## Formation energy and mean nearest-neighbour distance for a set of crystals of space group R3m

For 18 crystals of space group R3m I computed the formation energy and mean nearest-neighbour distance with PET-MAD-S 1.6 in UPET, and the results are collected in the table below.

```
crystal	formation energy (eV/atom)	mean nearest-neighbour distance (Å)
GeSn3C4	1.033	2.04
SiPbC2	0.833	1.98
Ag2HN	0.643	1.66
SiSn3	0.126	2.67
Ge5Sn3	0.080	2.56
Zr3GeSnC3	0.071	2.23
Si7Ge2Sn	0.062	2.38
BSbAsP	0.025	2.14
Cu4PbP10	-0.182	2.24
Ga6InSb7	-0.227	2.67
Li2In2Ag	-0.281	2.83
AgInTe2	-0.320	2.77
In7AsP6	-0.373	2.56
Al3Ga2As3N2	-0.409	2.15
Cd2Sn2Se3S	-0.537	2.86
BaSbH	-0.769	2.16
Ti4NbC2N3	-1.510	2.14
Ti3V2CN4	-1.535	2.08
```

- Sorting by formation energy tells little about the mean nearest-neighbour distance here, as the two do not appear to be related.
- Taking only the 4 crystals that contain nitrogen, the average formation energy is −0.703 eV/atom, compared with −0.033 eV/atom for those that do not.
- The formation energy spans from −1.535 eV/atom for Ti3V2CN4 up to 1.033 eV/atom for GeSn3C4.